Maximum gap near the Fermi level and defect formation energy of point defects in crystals that contain gallium from calculation

I ran PBEsol calculations in SIESTA for 7 point defects in crystals that contain gallium, and the table gives the maximum gap near the Fermi level and defect formation energy that came out of them.

```
crystal     crystal structure                                                                                      defect  max. gap near the Fermi level (eV)  defect formation energy (eV)
Ga2SeS                      –                                                  Ga-on-Se antisite, sheet, cell of 32 atoms                                 0.7                           3.3
ScGaIn2N4                P3m1                                                            H interstitial, cell of 33 atoms                                 0.9                           1.2
GaAl3As4                  R3m   Ga-on-Al antisite (site 1 of 3), −2% biaxial strain in the (0001) plane, cell of 32 atoms                                 1.2                           0.3
LaGaO3                   Imma                                                         Ga-on-La antisite, cell of 30 atoms                                 2.5                           6.2
Ga3AlAs4                  R3m                                                           Ga interstitial, cell of 33 atoms                                 0.4                           2.7
Ga3InAs2P2               Pmm2  P vacancy (next to 2 Ga and 2 In), +1% biaxial strain in the (001) plane, cell of 31 atoms                                 0.4                           2.6
InGaZnO4                  R3m                                                         Ga-on-Zn antisite, cell of 28 atoms                                 1.3                          -0.1
```

In this table I see no clear relation between the defect formation energy and the maximum gap near the Fermi level. Of all the crystals here, the Ga-on-La antisite in LaGaO3 has the highest defect formation energy (6.2 eV), while the Ga-on-Zn antisite in InGaZnO4 has the lowest (-0.1 eV). The 3 crystals that contain indium have a mean defect formation energy of 1.2 eV, the others one of 3.1 eV.